## Comparing films that contain titanium by density of states near the Fermi level and work function

The table below lists the density of states near the Fermi level and work function of 6 films that contain titanium, all calculated with PBE+rVV10L in VASP 6.6.1. These calculations start from structures that had already been relaxed with PBE.

| crystal | crystal structure | film | DOS within 0.2 eV of the Fermi level (states/eV per atom) | work function (eV) |
|---|---|---|---|---|
| TiN(110) | – | 8 Å, Ti at the surface | 0.518 | 3.2 |
| TiSi2(001) | Fddd | 6.4 Å | 0.926 | 3.9 |
| TiS(10-10) | NiAs type | 8.5 Å | 1.216 | 4.0 |
| HfTiN(100) | Pmn2_1 | 4.7 Å | 1.020 | 3.6 |
| TiW(010) | Cmmm | 6.8 Å | 1.603 | 4.8 |
| TiMo(100) | Cmmm | 7.9 Å | 1.290 | 3.8 |

There is a rough trend that the density of states near the Fermi level is higher where the work function is larger. TiSi2(001) and HfTiN(100) go the other way. Although the work function of TiSi2(001) (3.9 eV) is larger than that of HfTiN(100) (3.6 eV), the density of states near the Fermi level of TiSi2(001) (0.926 states/eV per atom) is lower than that of HfTiN(100) (1.020 states/eV per atom). Of all crystals in the table, TiW(010) has the largest work function (4.8 eV) and TiN(110) the smallest work function (3.2 eV).